**The maximum shift of a host atom and defect formation energy of point defects in crystals that contain aluminium**

Each row of the table is one of 16 point defects in crystals that contain aluminium. The maximum shift of a host atom and defect formation energy are given for each. The calculations used MACE-MPA-0 and were run in MACE 0.3.16.

| crystal | crystal structure | defect | max. shift of a host atom (Å) | defect formation energy (eV) |
|---|---|---|---|---|
| InAlN2 | P3m1 | Al vacancy, cell of 35 atoms | 0.39 | 7.957 |
| Al2GaN3 | P3m1 | N vacancy (site 3 of 6), cell of 47 atoms | 0.23 | 4.742 |
| Zr4Al2CO | P-3m1 | O vacancy, cell of 31 atoms | 0.08 | 4.368 |
| Al2Ga2GeO8 | C2/m | Ge interstitial, cell of 27 atoms | 2.24 | 3.795 |
| Al3InO6 | Cm | In-on-Al antisite (site 2 of 3), cell of 30 atoms | 0.41 | 3.670 |
| Al2Pt | antifluorite | C interstitial, cell of 25 atoms | 0.40 | 2.798 |
| YAl2 | cubic Laves | B interstitial, cell of 25 atoms | 0.48 | 1.996 |
| Al2In3As5 | Cm | Al interstitial, cell of 31 atoms | 0.15 | 1.905 |
| GaAlN2 | Cm | Ga-on-Al antisite (site 3 of 3), cell of 48 atoms | 0.06 | 1.839 |
| Al2Ga2Sb2AsP | Pm | Sb vacancy (site 2 of 2), cell of 31 atoms | 0.86 | 1.819 |
| MgAl2Cu | Cmcm | Mg-on-Cu antisite, cell of 32 atoms | 0.19 | 1.811 |
| Al7Co | P-6m2 | Al vacancy (site 1 of 4), cell of 31 atoms | 0.13 | 1.580 |
| AlIn2As3 | Imm2 | Cu interstitial, cell of 31 atoms | 0.13 | 1.242 |
| AlGaIn2O6 | P-6m2 | Al interstitial, cell of 31 atoms | 1.94 | 0.842 |
| Al2CoNi | P4/mmm | H interstitial, cell of 33 atoms | 0.11 | 0.526 |
| GaAlSb2 | C2/m | Al vacancy, cell of 31 atoms | 0.34 | 0.255 |

In this table, knowing the defect formation energy of a crystal tells you little about its maximum shift of a host atom. The two are not clearly linked. In this set, the Ge interstitial in Al2Ga2GeO8 has the largest maximum shift of a host atom: 2.24 Å. The Ga-on-Al antisite in GaAlN2 lies at the other end, with 0.06 Å. The mean maximum shift of a host atom is 1.17 Å for the 4 crystals that contain oxygen. It is 0.29 Å for the others in the table.

The defect energies refer to exchange of atoms with the pure elements. The defects themselves are neutral.